# Computed lattice thermal conductivity at 300 K, Poisson's ratio, estimated Vickers hardness and band gap of crystals that contain arsenic

The values below were calculated, not measured. They cover lattice thermal conductivity at 300 K, Poisson's ratio, estimated Vickers hardness and band gap for 7 crystals that contain arsenic and were obtained with PBEsol in the unnamed plane-wave code.

```
crystal	structure	lattice thermal conductivity at 300 K (W/(m K))	Poisson's ratio	estimated Vickers hardness (GPa)	band gap (eV)
In5Sb3As2	Imm2	8.9	0.2931	3.41	0.000
GaIn4As2P3	Imm2	17.4	0.2851	4.87	0.184
AlInBAs3	Cm	20.4	0.2604	6.75	0.279
In5As4P	Imm2	20.6	0.2944	4.15	0.000
Al2GaSbAs2	P3m1	22.8	0.2655	5.25	0.000
Ga4SbAsP2	I-42m	24.4	0.2443	6.56	0.548
Al6As5P	P3m1	40.9	0.2763	5.91	1.544
```

Where the Poisson's ratio was higher, the estimated Vickers hardness was mostly lower. Against this tendency, AlInBAs3 had a higher Poisson's ratio than Ga4SbAsP2 (0.2604 and 0.2443) but a higher estimated Vickers hardness (6.75 GPa and 6.56 GPa). In Poisson's ratio, the table spanned 0.2443 (Ga4SbAsP2) to 0.2944 (In5As4P). Averaged over the 4 crystals that contain indium, the Poisson's ratio was 0.2833. For the rest it was 0.2620.